### Electron affinity and minimum direct gap for a set of sheets that contain bismuth

Calculated with PBE+D4 in VASP, the electron affinity and minimum direct gap of 9 sheets that contain bismuth are collected in the table below. Relaxation of the crystal structures had been carried out with PBE+D3(BJ) beforehand.

```
crystal,form,electron affinity (eV),minimum direct gap (eV)
Bi4Te3Se3,2 layers,4.701,0.6
Bi2Te2Se,3 layers,4.628,0.4
Bi2Sb2Te3Se3,single layer,4.524,1.0
BiSbTe3,2 layers,4.340,0.5
Bi3SbTe6,single layer,4.316,1.2
BiSbSe2I2,2 layers,4.290,1.4
BiSb3Te4Se2,single layer,4.289,1.0
BiBr3,2 layers,4.227,2.9
BiSbS2I2,2 layers,4.011,1.5
```

As a general tendency, a larger electron affinity goes with a smaller minimum direct gap in this table. Compare Bi3SbTe6 with BiSb3Te4Se2. The electron affinity of Bi3SbTe6 is larger (4.316 eV against 4.289 eV), yet its minimum direct gap (1.2 eV) is larger than that of BiSb3Te4Se2 (1.0 eV). Splitting the table, the 6 crystals that contain tellurium average 0.8 eV in minimum direct gap, while the remaining ones average 1.9 eV.